**Calculated density, shear modulus and Debye temperature for crystals of space group R3**

This table lists the density, shear modulus and Debye temperature of 13 crystals of space group R3, as calculated with PET-OMat-S in UPET.

| crystal | density (g/cm³) | shear modulus (GPa) | elastic Debye temperature (K) |
|---|---|---|---|
| Al4NiAg3 | 6.48 | 12 | 181 |
| Pt4Bi3Sb5 | 11.36 | 39 | 211 |
| NbVAg2O6 | 6.22 | 16 | 234 |
| Al4NiCu3 | 5.61 | 24 | 294 |
| AlRu2BiO6 | 7.64 | 43 | 352 |
| Ru4Ge3C | 9.54 | 61 | 353 |
| Co3PtSi3Ge | 9.00 | 68 | 398 |
| ZrFe2PbO6 | 6.73 | 53 | 404 |
| LaSc2FeO6 | 4.98 | 60 | 495 |
| Ge7C5 | 5.59 | 99 | 571 |
| ScAl2RuO6 | 4.90 | 81 | 627 |
| TiMnAl2O6 | 4.23 | 88 | 704 |
| ScAl5N6 | 3.26 | 98 | 811 |

The table shows a tendency for a higher density to go along with a lower Debye temperature. Ru4Ge3C and Al4NiAg3 go against this tendency. The density of Ru4Ge3C is higher (9.54 g/cm³ against 6.48 g/cm³), but its Debye temperature is higher (353 K against 181 K).